**Crystals of two elements: computed density and volume per atom**

Calculations with LAK in VASP were carried out for 11 crystals of two elements, and the resulting density and volume per atom are collected in the table. Unlike the other columns, the mean atomic mass is taken from the formula rather than from the calculations.

```
crystal    structure  density (g/cm³)  mean atomic mass (u)  volume per atom (Å³)
TiSe     zinc blende              4.3                  63.4                  24.5
ZrTi          P4/mmm              5.3                  69.5                  21.6
Ti3In          Fm-3m              5.7                  64.6                  18.9
HfOs       CsCl type             17.5                 184.4                  17.5
MgSi            Cmcm              2.6                  26.2                  16.9
HfCo       CsCl type             11.8                 118.7                  16.7
PdGe       CsCl type              9.0                  89.5                  16.6
ZrO           P4/mmm              5.7                  53.6                  15.7
BAs      zinc blende              5.1                  42.9                  14.1
NiTc         WC type              9.9                  77.8                  13.1
BN       zinc blende              3.5                  12.4                   6.0
```

Of all entries, HfOs has the highest density, at 17.5 g/cm³, while MgSi has the lowest density, at 2.6 g/cm³. A higher density mostly goes together with a higher mean atomic mass in this table.

Exceptions exist, such as ZrO compared with ZrTi. The density of ZrO (5.7 g/cm³) is higher than that of ZrTi (5.3 g/cm³), but its mean atomic mass (53.6 u) is lower than 69.5 u. ZrTi is the less dense of the two even though its atoms are heavier. This is explained by the room they take up: the volume per atom is 21.6 Å³ for ZrTi against 15.7 Å³ for ZrO. Since density is mean atomic mass divided by volume per atom, the larger volume more than offsets the heavier atoms.